# Crystals that contain germanium: mean nearest-neighbour distance, band gap, density and formation energy

Set out below are the mean nearest-neighbour distance, band gap, density and formation energy of 8 crystals that contain germanium. Every value was calculated with the unnamed code, using rVV10.

```
crystal,structure,mean nearest-neighbour distance (Å),band gap (eV),density (g/cm³),formation energy (eV/atom)
NbSi3Ge2C2,P3m1,2.1573,0.0,4.6,0.21
Ge2As2Te5,P3m1,2.9001,0.0,5.9,-0.04
Ge3Sn2Pb3Te2Se6,Cm,2.7656,0.7,6.4,-0.34
Y2Ge2Te5,P3m1,2.9865,0.0,5.4,-0.76
Sc2Ge2Se3S2,P-3m1,2.7151,0.9,4.3,-1.10
GePb3O4,Cm,2.1476,1.5,8.5,-1.21
ZnGe2SnO4,Pmm2,2.0721,1.3,4.9,-1.23
GeSnO2,Cm,2.0197,1.4,5.4,-1.24
```

The formation energy and the band gap broadly move in opposite directions: where the one is higher, the other is usually smaller. Compare Ge3Sn2Pb3Te2Se6 with Y2Ge2Te5. With −0.34 eV/atom against −0.76 eV/atom, Ge3Sn2Pb3Te2Se6 has a higher formation energy, yet its band gap of 0.7 eV is larger than the 0.0 eV of Y2Ge2Te5. If one separates the 3 crystals that contain oxygen from the others, the mean band gap is 1.4 eV in the first group and 0.3 eV in the second.